**Crystals of four elements: minimum optical phonon frequency, elastic constant C44 and Young's modulus from calculations**

What you see in the table are the minimum optical phonon frequency, elastic constant C44 and Young's modulus of 8 crystals of four elements, calculated with SevenNet-0 using SevenNet 0.13.0.

| crystal | structure | min. optical phonon at Γ (cm⁻¹) | C44 (GPa) | Young's modulus (GPa) |
|---|---|---|---|---|
| La2AlFeO6 | Fm-3m | −204.32 | 85.77 | 219.8 |
| Ba2HfTaO6 | Fm-3m | 94.43 | 61.71 | 190.3 |
| CoPtW8Si2 | P422 | 59.34 | 65.80 | 155.5 |
| LaLu2BiO6 | P-3m1 | −25.76 | 56.48 | 141.2 |
| LaNi2SiGe | I4mm | 74.97 | 38.96 | 97.5 |
| Ti2CdSnO6 | R3 | 82.89 | 21.65 | 68.1 |
| Ca2FeMoSi2 | P-4m2 | 117.43 | 30.75 | 67.2 |
| Ba2InAgO4 | P4/mmm | 50.21 | 8.61 | 62.4 |

The Young's modulus is highest for La2AlFeO6 (219.8 GPa) and lowest for Ba2InAgO4 (62.4 GPa). In general, a higher elastic constant C44 comes with a higher Young's modulus in this table, with some exceptions. Not every pair fits. For CoPtW8Si2 the elastic constant C44 is 65.80 GPa and for Ba2HfTaO6 it is 61.71 GPa, so CoPtW8Si2 is ahead there. Its Young's modulus, however, is lower: 155.5 GPa for CoPtW8Si2, 190.3 GPa for Ba2HfTaO6. One thing to watch for in this table: a negative frequency is how the code reports an imaginary one. If you see it, the structure isn't stable in this form.